For 11 crystals that contain boron, the density and mean nearest-neighbour distance were calculated with PBEsol, using VASP. The results are collected in the following table. The column with the mean atomic mass did not come from the calculations but from the formulas.

```
crystal           structure  mean atomic mass (u)  density (g/cm³)  mean nearest-neighbour distance (Å)
YCo3NiB              P6/mmm                  55.9            7.912                               2.2233
Hf3Ta3BC5                Cm                  95.8           13.591                               2.2425
Al3GaB2N6              P3m1                  21.4            3.886                               1.7271
CsB3H3                Fm-3m                  24.1            2.667                               1.5182
GaB3As4               P-43m                  50.2            5.305                               2.1496
MgGe2B2                Pnnm                  38.2            4.239                               2.1228
AlBSF4                F-43m                  20.8            3.005                               1.8156
YBO3       cubic perovskite                  29.5            6.001                               1.8650
YCoAgB2               I-4m2                  55.5            7.474                               2.1772
Sc4In2BN7              I4mm                  37.0            5.509                               1.9964
Sc2PbB2O7               R32                  35.9            3.580                               1.6066
```

As a tendency, the mean nearest-neighbour distance increased along with the density across the table. One exception was YBO3: its density was higher than that of GaB3As4 (6.001 g/cm³ against 5.305 g/cm³), yet its mean nearest-neighbour distance, 1.8650 Å, was smaller than the 2.1496 Å of GaB3As4. The values of the density spanned the range between CsB3H3, with 2.667 g/cm³, and Hf3Ta3BC5, with 13.591 g/cm³.

Calculations of this kind did not show whether all of these crystals could be made, and some of them existed only on paper.